### Point defects in crystals that contain indium: change in volume per atom and distance to the site's neighbours

Listed below are 9 point defects in crystals that contain indium together with their change in volume per atom and distance to the site's neighbours, as calculated in the unnamed code at the r2SCAN level.

| crystal | crystal structure | defect | change in volume (%) | mean distance to neighbours (Å) |
|---|---|---|---|---|
| In7As4P3 | R3 | O-doped, cell of 28 atoms | −2.4 | 2.2973 |
| In2Ni3Se2 | R-3m | N-doped, cell of 28 atoms | −2.7 | 1.8472 |
| InCuSe2 | I-42d | Ag-doped, cell of 40 atoms | 1.3 | 2.6263 |
| InAs | wurtzite | 6.25% Si | −0.3 | 2.5715 |
| In2GeTe | I-42d | Sn-doped, cell of 32 atoms | 1.4 | 2.7634 |
| InMo3Te3 | P6_3/m | 8.33% Se | −0.5 | 2.6657 |
| Al5In2As4P3 | R3m | Sn-doped, cell of 42 atoms | 1.9 | 2.6396 |
| GaIn3As4 | R3m | Te-doped, cell of 32 atoms | 2.5 | 2.8202 |
| InRh | CsCl type | 6.25% Ni | −0.4 | 2.7471 |

The largest distance to the site's neighbours in the table belongs to Te-doped GaIn3As4, at 2.8202 Å, and the smallest to N-doped In2Ni3Se2, at 1.8472 Å. As a general trend, a crystal with a larger change in volume per atom tends to have a larger distance to the site's neighbours too. The trend does not hold for Ag-doped InCuSe2 and InMo3Te3 with 8.33% Se. Although the change in volume per atom of Ag-doped InCuSe2 is larger (1.3 % against −0.5 %), its distance to the site's neighbours of 2.6263 Å is smaller than the 2.6657 Å of InMo3Te3 with 8.33% Se.